Computed shear modulus, density and elastic constant C13 across crystals that contain gallium

The table lists the shear modulus, density and elastic constant C13 of 9 crystals that contain gallium. All values were calculated with MACE-MPA-0 in MACE.

| crystal | shear modulus (GPa) | density (g/cm³) | C13 (GPa) |
|---|---|---|---|
| MgAlGa3CdS8 (R3m) | 27.96 | 3.73 | 46.5 |
| GaAu5P (P4/mmm) | 7.06 | 14.11 | 85.6 |
| Al2GaIn4As7 (R3m) | 23.28 | 4.88 | 33.0 |
| Ga2W (P6_3/mmc) | 30.94 | 10.90 | 126.7 |
| GaCo4Ru3 (P4/mmm) | 102.48 | 10.15 | 164.6 |
| Sc2Zr2GaIn (P-6m2) | 44.02 | 5.87 | 41.5 |
| GaIn3Sb4 (R3m) | 18.65 | 5.42 | 24.4 |
| Li4GaIn2Bi (R-3m) | 12.02 | 5.54 | 12.3 |
| AlGa3Cu4O8 (P-3m1) | 58.54 | 5.75 | 85.3 |

Top of the range in elastic constant C13: GaCo4Ru3, 164.6 GPa. Bottom: Li4GaIn2Bi, 12.3 GPa. In most cases, where the density is higher, the elastic constant C13 is higher. Not all pairs follow the trend. Li4GaIn2Bi has a higher density than MgAlGa3CdS8 (5.54 g/cm³ vs. 3.73 g/cm³). Its elastic constant C13 is lower, though: 12.3 GPa vs. 46.5 GPa. Among the 4 crystals that contain indium, the mean elastic constant C13 is 27.8 GPa. Among the others it is 101.7 GPa.